## Lattice parameter a, elastic constant C13 and Young's modulus of crystals of space group I-42d

This table holds calculated lattice parameter a, elastic constant C13 and Young's modulus for 12 crystals of space group I-42d. The method is PBE, the unnamed program.

| crystal | a (Å) | C13 (GPa) | Young's modulus (GPa) |
|---|---|---|---|
| HfSe2 | 6.271 | 6.38 | 12.86 |
| SnSe2 | 6.299 | 10.94 | 15.15 |
| SiSe2 | 5.984 | 17.77 | 34.49 |
| InCuSe2 | 5.869 | 44.75 | 57.26 |
| CdSnP2 | 5.979 | 44.96 | 74.27 |
| InAgS2 | 5.927 | 46.22 | 43.69 |
| ZnSnP2 | 5.702 | 47.34 | 97.40 |
| ZnSiAs2 | 5.669 | 48.26 | 105.01 |
| ZnGeP2 | 5.500 | 52.10 | 120.34 |
| GeSn2N4 | 7.387 | 55.86 | 127.95 |
| ZnSiP2 | 5.419 | 60.94 | 133.34 |
| Si2PbN4 | 6.918 | 142.57 | 208.77 |

In most cases, the crystals with the higher Young's modulus also have the higher elastic constant C13. Against this tendency, InCuSe2 has a higher Young's modulus than InAgS2 (57.26 GPa against 43.69 GPa) and yet a lower elastic constant C13 (44.75 GPa against 46.22 GPa). Si2PbN4 has the highest Young's modulus, 208.77 GPa, and HfSe2 the lowest, 12.86 GPa. In the series ZnSiP2 133.34 GPa, ZnGeP2 120.34 GPa, ZnSnP2 97.40 GPa, one element moves down its group and the Young's modulus falls at each step. For the 4 crystals that contain selenium, the mean Young's modulus is 29.94 GPa. For the rest it is 113.85 GPa.